This table summarises the mean nearest-neighbour distance, work function and surface energy of 12 films with (100) faces that contain arsenic. Each value comes from a PBEsol calculation run in the unnamed plane-wave code.

<table>
<tr><th>crystal</th><th>crystal structure</th><th>film</th><th>mean nearest-neighbour distance (Å)</th><th>work function (eV)</th><th>surface energy (J/m²)</th></tr>
<tr><td>Sr2As(100)</td><td>I4/mmm</td><td>9.5 Å</td><td>3.1518</td><td>2.37</td><td>0.422</td></tr>
<tr><td>La5As4P(100)</td><td>Immm</td><td>6.5 Å</td><td>2.9685</td><td>3.34</td><td>1.306</td></tr>
<tr><td>LaMnAs(100)</td><td>P4/nmm</td><td>6.0 Å</td><td>2.5413</td><td>2.71</td><td>1.110</td></tr>
<tr><td>Ca4As2O(100)</td><td>I4/mmm</td><td>11.2 Å</td><td>2.5364</td><td>2.95</td><td>0.986</td></tr>
<tr><td>LiMgAs(100)</td><td>P4/nmm</td><td>5.9 Å</td><td>2.5348</td><td>3.84</td><td>0.979</td></tr>
<tr><td>ZrPd7As2(100)</td><td>I4/mmm</td><td>6.1 Å</td><td>2.5300</td><td>4.55</td><td>1.475</td></tr>
<tr><td>Al3BiAs2(100)</td><td>I-4m2</td><td>6.2 Å</td><td>2.5042</td><td>4.57</td><td>0.655</td></tr>
<tr><td>KMnCoAs2(100)</td><td>I-4m2</td><td>7.6 Å</td><td>2.4972</td><td>3.79</td><td>1.000</td></tr>
<tr><td>Ga2AgAsSe2(100)</td><td>I-4m2</td><td>8.0 Å</td><td>2.4309</td><td>4.59</td><td>0.458</td></tr>
<tr><td>ThCo2As2(100)</td><td>P4/nmm</td><td>6.2 Å</td><td>2.4207</td><td>3.98</td><td>1.551</td></tr>
<tr><td>FeAs2(100)</td><td>Pnnm</td><td>13.1 Å</td><td>2.2920</td><td>4.75</td><td>2.388</td></tr>
<tr><td>Ga5AsP3N(100)</td><td>Imm2</td><td>5.6 Å</td><td>2.2303</td><td>4.98</td><td>0.896</td></tr>
</table>

The largest mean nearest-neighbour distance in the table belongs to Sr2As(100), at 3.1518 Å, and the smallest to Ga5AsP3N(100), at 2.2303 Å. As a rule, though not in every case, the work function is smaller where the mean nearest-neighbour distance is larger.

Compare ZrPd7As2(100) with KMnCoAs2(100): the former has the larger mean nearest-neighbour distance, at 2.5300 Å against 2.4972 Å, but its work function of 4.55 eV is larger than the 3.79 eV of KMnCoAs2(100). Another such case is Al3BiAs2(100). Its mean nearest-neighbour distance is larger than that of ThCo2As2(100) (2.5042 Å and 2.4207 Å respectively), yet its work function is larger (4.57 eV as opposed to 3.98 eV). Ca4As2O(100) and Al3BiAs2(100) have almost the same mean nearest-neighbour distance (2.5364 Å and 2.5042 Å) but clearly different values of work function (2.95 eV and 4.57 eV).